**A comparison of minimum optical phonon frequency, formation energy and maximum zone-centre phonon frequency without LO shift across crystals of four elements**

Using PBE+D3(BJ) in CP2K, I worked out the minimum optical phonon frequency, formation energy and maximum zone-centre phonon frequency without LO shift for 9 crystals of four elements, and these calculated values make up the table below. Unlike the other columns, the mean atomic mass comes straight from the formula rather than from the calculations.

```
crystal,structure,mean atomic mass (u),min. optical phonon at Γ (cm⁻¹),formation energy (eV/atom),"max. phonon at Γ, no LO shift (cm⁻¹)"
Al2GaSb2As,P3m1,74,45.42,-0.1525,361
BiSbTe2Se,P2/m,133,45.74,-0.2398,168
GaBSbAs,R3m,69,64.63,0.0871,607
GaInSbN,Pmm2,80,55.34,0.0811,530
RbTlSn2I6,P4/mmm,129,-55.82,-0.9661,123
InTlSbN,P3m1,114,26.87,0.2430,488
Cd3HgSe2S2,Pmm2,95,24.24,-0.4981,269
Al3BSbAs3,Ima2,55,57.86,-0.0804,529
Ga4Bi2SbP,I-42m,106,-36.22,-0.0636,327
```

There is a general tendency for the formation energy to be higher where the maximum zone-centre phonon frequency without LO shift is higher. One exception concerns GaInSbN and InTlSbN. The maximum zone-centre phonon frequency without LO shift is higher for GaInSbN (530 cm⁻¹) than for InTlSbN (488 cm⁻¹), while the formation energy of GaInSbN, at 0.0811 eV/atom, is lower than that of InTlSbN, at 0.2430 eV/atom. Of the crystals in the table, InTlSbN has the highest formation energy (0.2430 eV/atom) and RbTlSn2I6 has the lowest formation energy (-0.9661 eV/atom). Following the usual convention, imaginary phonon frequencies are given in the table as negative numbers. A structure with such a frequency is not stable in this form.